## Calculated lattice parameter a, effective electron mass, density and band gap of crystals of space group Pmm2 that contain sulfur

This entry covers 7 crystals of space group Pmm2 that contain sulfur. Their lattice parameter a, effective electron mass, density and band gap were calculated with LDA, using VASP 6.6.1.

```
crystal       a (Å)  electron mass (mₑ)  density (g/cm³)  band gap (eV)
Cd4Te2SeS     4.365                0.05             5.80           0.36
Mg2Hg2Te2SeS  4.364                0.07             5.90           0.41
Zn2Cd2SeS3    3.927                0.12             5.01           1.04
Be2Cd2SeS3    3.691                0.20             4.52           1.40
Mg2Cd2SeS3    4.083                0.17             3.92           1.59
BeCdSeS       3.717                0.19             4.85           1.52
Cd4Te3S       4.431                0.05             5.86           0.41
```

A larger effective electron mass usually goes with a smaller lattice parameter a here. This is a tendency, not a strict rule. Mg2Cd2SeS3 and Zn2Cd2SeS3 do not fit the tendency. The effective electron mass is 0.17 mₑ for Mg2Cd2SeS3 and 0.12 mₑ for Zn2Cd2SeS3. The lattice parameter a is 4.083 Å for Mg2Cd2SeS3 and 3.927 Å for Zn2Cd2SeS3, so the lattice parameter a of Mg2Cd2SeS3 is larger.

The calculations say nothing about whether these crystals can be made. Some have only been computed.